**Table of mean nearest-neighbour distance, bulk modulus, Young's modulus and density for crystals that contain manganese**

The table covers 9 crystals that contain manganese. Each row gives the mean nearest-neighbour distance, bulk modulus, Young's modulus and density as calculated with PET-OMat-S in UPET.

```
crystal	structure	mean nearest-neighbour distance (Å)	bulk modulus (GPa)	Young's modulus (GPa)	density (g/cm³)
Mn2Ni3Ir3	P4mm	2.559	195.6	302.23	14.1
Mn2Fe2N	Cmmm	1.898	178.4	195.00	7.6
Mn3CoNi8	Pmmm	2.506	171.6	226.08	8.5
Mn5Mo3	P4/mmm	2.551	166.8	158.01	8.9
NbMn	Cmmm	2.591	154.9	175.65	8.3
Mn4Pt5	I4/mmm	2.725	143.6	139.70	14.6
Mn3In2Co3	P-4m2	2.701	108.7	96.76	8.3
MnPtGe	P6_3/mmc	2.616	108.2	84.10	11.6
MnIn2Ni	P4/mmm	2.760	75.4	89.31	8.6
```

Of all entries, Mn2Ni3Ir3 has the highest bulk modulus (195.6 GPa), while the bulk modulus of MnIn2Ni is lowest (75.4 GPa). There is a tendency for the bulk modulus to be higher where the Young's modulus is higher. The trend breaks for Mn3CoNi8 and Mn2Fe2N. Although Mn3CoNi8 has the higher Young's modulus of the two (226.08 GPa and 195.00 GPa), its bulk modulus is lower, at 171.6 GPa against 178.4 GPa.